# Maximum gap near the Fermi level, substitution energy and change in volume per atom in a set of carbon-doped crystals

What follows is a table of maximum gap near the Fermi level, substitution energy and change in volume per atom for 11 carbon-doped crystals, computed with r2SCAN in VASP 6.6.1.

```
crystal   crystal structure                     defect  max. gap near the Fermi level (eV)  substitution energy (eV)  change in volume (%)
Al5GaN6                P31m  C-doped, cell of 36 atoms                                 3.7                      4.95                   1.0
GaAlN2                   Cm  C-doped, cell of 24 atoms                                 2.3                      4.67                   1.5
AlN                P6_3/mmc  C-doped, cell of 48 atoms                                 3.1                      4.58                   0.8
Zr3Si3N8                 R3  C-doped, cell of 28 atoms                                 1.7                      4.49                   0.1
ScN                P6_3/mmc  C-doped, cell of 32 atoms                                 0.6                      4.47                   0.8
InAlN2                 P3m1  C-doped, cell of 36 atoms                                 1.5                      4.01                   0.6
Sc3In2N5               C2/m  C-doped, cell of 30 atoms                                 1.6                      3.95                   0.8
YScInN3                  Cm  C-doped, cell of 24 atoms                                 0.9                      3.79                   0.9
GaAs               wurtzite  C-doped, cell of 36 atoms                                 0.8                      2.70                  -3.3
Al5GaAs6               Pmm2  C-doped, cell of 24 atoms                                 1.5                      2.49                  -5.1
Ga2InAs3               P3m1  C-doped, cell of 36 atoms                                 0.4                      2.44                  -3.2
```

The largest maximum gap near the Fermi level in the table belongs to C-doped Al5GaN6 at 3.7 eV, and the smallest to C-doped Ga2InAs3 at 0.4 eV. Mostly, the crystals with a larger maximum gap near the Fermi level also show a higher substitution energy. C-doped Al5GaAs6 goes against this: its maximum gap near the Fermi level is larger than that of C-doped ScN (1.5 eV against 0.6 eV), yet its substitution energy is lower, 2.49 eV against 4.47 eV. The 5 crystals that contain aluminium have a mean maximum gap near the Fermi level of 2.4 eV, the others one of 1.0 eV.

The defects are neutral, and their energies are for atoms exchanged with the pure elements.